### Calculated Debye temperature, Poisson's ratio and Drude plasma energy of crystals that contain molybdenum

The table lists the Debye temperature, Poisson's ratio and Drude plasma energy of 16 crystals that contain molybdenum, which we calculate with PBEsol in VASP 6.6.1.

```json
[
  {"crystal": "NbMoN2", "structure": "Pmm2", "elastic Debye temperature (K)": 742, "Poisson's ratio": 0.26, "Drude plasma energy (eV)": 5.0},
  {"crystal": "Ru3Mo", "structure": "Cu3Au type", "elastic Debye temperature (K)": 534, "Poisson's ratio": 0.27, "Drude plasma energy (eV)": 7.9},
  {"crystal": "Al2RhMo", "structure": "P4/mmm", "elastic Debye temperature (K)": 501, "Poisson's ratio": 0.28, "Drude plasma energy (eV)": 6.3},
  {"crystal": "Ni4Mo", "structure": "I4/m", "elastic Debye temperature (K)": 478, "Poisson's ratio": 0.32, "Drude plasma energy (eV)": 3.3},
  {"crystal": "NbMo3", "structure": "P2/m", "elastic Debye temperature (K)": 442, "Poisson's ratio": 0.31, "Drude plasma energy (eV)": 7.7},
  {"crystal": "MoGe", "structure": "WC type", "elastic Debye temperature (K)": 438, "Poisson's ratio": 0.29, "Drude plasma energy (eV)": 3.5},
  {"crystal": "NbMo2", "structure": "CdI2 type", "elastic Debye temperature (K)": 430, "Poisson's ratio": 0.32, "Drude plasma energy (eV)": 8.1},
  {"crystal": "TiMo3", "structure": "P2/m", "elastic Debye temperature (K)": 422, "Poisson's ratio": 0.33, "Drude plasma energy (eV)": 6.6},
  {"crystal": "AlMo3", "structure": "P4/mmm", "elastic Debye temperature (K)": 405, "Poisson's ratio": 0.35, "Drude plasma energy (eV)": 4.8},
  {"crystal": "AgMo3", "structure": "Cu3Au type", "elastic Debye temperature (K)": 404, "Poisson's ratio": 0.32, "Drude plasma energy (eV)": 6.8},
  {"crystal": "TiCu2Mo", "structure": "Pmmm", "elastic Debye temperature (K)": 375, "Poisson's ratio": 0.35, "Drude plasma energy (eV)": 6.2},
  {"crystal": "Ti3Cu2Mo", "structure": "P4/mmm", "elastic Debye temperature (K)": 347, "Poisson's ratio": 0.37, "Drude plasma energy (eV)": 4.1},
  {"crystal": "TaNbMo2", "structure": "P2/m", "elastic Debye temperature (K)": 344, "Poisson's ratio": 0.35, "Drude plasma energy (eV)": 7.8},
  {"crystal": "IrMoSi", "structure": "half-Heusler", "elastic Debye temperature (K)": 339, "Poisson's ratio": 0.36, "Drude plasma energy (eV)": 4.9},
  {"crystal": "TaMo", "structure": "CsCl type", "elastic Debye temperature (K)": 331, "Poisson's ratio": 0.34, "Drude plasma energy (eV)": 8.2},
  {"crystal": "Ta3Mo", "structure": "P4/mmm", "elastic Debye temperature (K)": 256, "Poisson's ratio": 0.38, "Drude plasma energy (eV)": 8.2}
]
```

NbMoN2 gives the lowest Poisson's ratio we find in this table, 0.26, while Ta3Mo gives the highest Poisson's ratio, 0.38. We see Poisson's ratio and Debye temperature move in opposite directions in most rows: a crystal with a higher Poisson's ratio usually has a lower Debye temperature. Ti3Cu2Mo and TaMo go against this tendency: Ti3Cu2Mo has the higher Poisson's ratio (0.37 against 0.34), yet its Debye temperature is higher, 347 K against 331 K. The 3 crystals that contain tantalum have a mean Poisson's ratio of 0.36, the others one of 0.32.